# Crystals of space group P4/mmm and their shear modulus and volume per atom

The shear modulus and volume per atom of 12 crystals of space group P4/mmm are given below. Each value is a calculated result. The calculations used r2SCAN in GPAW 26.7.0.

| crystal | shear modulus (GPa) | volume per atom (Å³) |
|---|---|---|
| LiMg | 17.7 | 20.344 |
| CaSnPb2 | 18.6 | 28.693 |
| NaLiCl2 | 20.6 | 19.639 |
| MnIn2 | 33.0 | 22.477 |
| MgAl | 37.1 | 18.886 |
| GeSnSe2 | 38.0 | 24.719 |
| TaCu | 56.1 | 14.886 |
| MnGa2 | 57.6 | 16.301 |
| TiIn | 63.4 | 18.855 |
| MnAl2 | 70.8 | 16.347 |
| NbCoRu2 | 128.0 | 13.680 |
| HfTaB2 | 135.6 | 12.958 |

Of all crystals here, HfTaB2 has the highest shear modulus. Its value is 135.6 GPa. The lowest shear modulus is that of LiMg, at 17.7 GPa. The volume per atom mostly falls as the shear modulus grows. A few crystals may break this pattern. GeSnSe2 and NaLiCl2 go against this tendency. GeSnSe2 has the higher shear modulus, 38.0 GPa against 20.6 GPa. Yet its volume per atom is larger, 24.719 Å³ against 19.639 Å³.